### Density of states near the Fermi level and change in volume per atom for a set of point defects in crystals that contain tantalum

Using PBEsol in GPAW, we obtain the density of states near the Fermi level and change in volume per atom of 12 point defects in crystals that contain tantalum. The table below lists the results.

```
crystal      crystal structure                                            defect  DOS within 0.4 eV of the Fermi level (states/eV per atom)  change in volume (%)
TaSiC2                    P3m1   25% N, +4.5% biaxial strain in the (0001) plane                                                       0.43                -2.093
Ta2NbGe6                  C222                                          16.7% Si                                                       0.33                -1.555
TaC                  rock salt                        Mn-doped, cell of 32 atoms                                                       0.36                -0.970
TaB2                    P6/mmm                        Ti-doped, cell of 24 atoms                                                       0.30                -0.888
Ta3Au                    Pm-3n                                            25% Zn                                                       0.84                -0.670
TaNbC2                  P4/mmm                                          12.5% Ti                                                       0.33                -0.526
TaWAs2                    Pmm2                                          12.5% Nb                                                       0.40                -0.010
Ta3Al2Mo3C4               P3m1                                          16.7% Nb                                                       0.40                 0.715
TaWMo2                    P2/m                                            25% Zr                                                       0.51                 0.910
TiTa2NbAl12               Pmmm                        Sc-doped, cell of 32 atoms                                                       0.30                 1.177
ScTaH2                    Pmmm  25% Bi, −0.75% biaxial strain in the (001) plane                                                       0.46                 4.473
TiTaC2                    R-3m                                           12.5% S                                                       0.29                 5.546
```

Across the table, the change in volume per atom gives no clear indication of the density of states near the Fermi level. The density of states near the Fermi level ranges from 0.29 states/eV per atom for TiTaC2 with 12.5% S to 0.84 states/eV per atom for Ta3Au with 25% Zn.